**Formation energies of crystals of three elements**

We used GPAW 26.7.0 with PBEsol to calculate the formation energies of 6 crystals of three elements. The table shows the values. Unlike the other columns, the mean atomic mass comes from the formula, not from the calculations.

| crystal | formation energy (eV/atom) | mean atomic mass (u) |
|---|---|---|
| Co2CuPt (Cm) | 0.03 | 94 |
| PdIrGe2 (P2_1) | −0.29 | 111 |
| W3MoN4 (P-6m2) | −0.36 | 88 |
| TlMo3Se3 (P6_3/m) | −0.49 | 104 |
| TiSnSe4 (Imma) | −0.69 | 80 |
| Ti3SnO4 (Imm2) | −2.19 | 41 |

There is a tendency for the formation energy to increase with the mean atomic mass. Compare PdIrGe2 and Co2CuPt. The mean atomic mass is 111 u for PdIrGe2 and 94 u for Co2CuPt. The formation energy of PdIrGe2, −0.29 eV/atom, is nevertheless lower than that of Co2CuPt, 0.03 eV/atom. Co2CuPt has the highest formation energy, at 0.03 eV/atom, and Ti3SnO4 the lowest, at −2.19 eV/atom.